Results for point defects in crystals that contain oxygen: maximum atomic spin moment, maximum gap near the Fermi level and change in volume per atom

For 7 point defects in crystals that contain oxygen, the maximum atomic spin moment, maximum gap near the Fermi level and change in volume per atom were calculated with PBE using the unnamed code. The results are tabulated below.

```
crystal   crystal structure                      defect  max. spin moment of an atom (μB)  max. gap near the Fermi level (eV)  change in volume (%)
NbBiO4                 Pnna  Cl-doped, cell of 48 atoms                             0.172                                 2.8                  4.46
Sc2O3                  R-3c                    6.25% Pb                             0.140                                 2.2                  2.15
ScAlMgO4                R3m  Zn-doped, cell of 28 atoms                             0.192                                 3.9                  1.59
AlGaO3                  R-3                    12.5% Zn                             0.114                                 3.3                  1.38
TiO2                   C2/m                     6.25% N                             0.523                                 1.4                  0.86
HfSiO4             I4_1/amd   N-doped, cell of 36 atoms                             0.493                                 3.8                  0.64
YTaO4                  P2/c                     3.12% N                             0.544                                 2.7                  0.45
```

Crystals with a larger change in volume per atom mostly had a smaller maximum atomic spin moment. Against this tendency, the maximum atomic spin moment of Cl-doped NbBiO4 (0.172 μB) was larger than that of AlGaO3 with 12.5% Zn (0.114 μB), even though Cl-doped NbBiO4 had the larger change in volume per atom (4.46 % against 1.38 %). YTaO4 with 3.12% N came out with the largest maximum atomic spin moment (0.544 μB), while AlGaO3 with 12.5% Zn had the smallest maximum atomic spin moment (0.114 μB).